**Calculated mean nearest-neighbour distance, energy above the bulk and layer spacing of sheets that contain tellurium**

The table below lists the mean nearest-neighbour distance, energy above the bulk and layer spacing of 9 sheets that contain tellurium, all calculated with MACE-MPA-0+D3(BJ) in MACE.

| crystal | form | mean nearest-neighbour distance (Å) | energy above the bulk (J/m²) | layer spacing (Å) |
|---|---|---|---|---|
| Li2TeO3 | 2 layers | 1.902 | 0.394 | 6.51 |
| ZrTe5 | 2 layers | 2.888 | 0.422 | 7.18 |
| Hg4TeSO8 | 2 layers | 1.821 | 0.704 | 4.82 |
| Bi2Sb2Te4SeS | 3 layers | 2.948 | 0.445 | 9.76 |
| BiSbTe3 | 2 layers | 3.057 | 0.500 | 10.11 |
| MnBi2Te4 | 2 layers | 2.967 | 0.545 | 13.72 |
| Bi2Sb4Te9 | 2 layers | 3.039 | 0.497 | 10.07 |
| Mo3Te2S4 | 2 layers | 2.477 | 0.549 | 6.45 |
| InSbTe2Se | 3 layers | 2.925 | 0.474 | 9.70 |

The layer spacing ranges from 4.82 Å for Hg4TeSO8 up to 13.72 Å for MnBi2Te4. The mean nearest-neighbour distance and the layer spacing tend to rise together: a larger mean nearest-neighbour distance mostly goes with a larger layer spacing. Compare BiSbTe3 with MnBi2Te4. The mean nearest-neighbour distance is 3.057 Å for BiSbTe3 and 2.967 Å for MnBi2Te4, so BiSbTe3 has the larger mean nearest-neighbour distance, but its layer spacing is smaller: 10.11 Å against 13.72 Å. The mean layer spacing is 10.91 Å among the 4 crystals that contain bismuth and 6.93 Å among those that do not. The crystals MnBi2Te4 and InSbTe2Se have nearly the same mean nearest-neighbour distance (2.967 Å and 2.925 Å) but clearly different layer spacings (13.72 Å and 9.70 Å).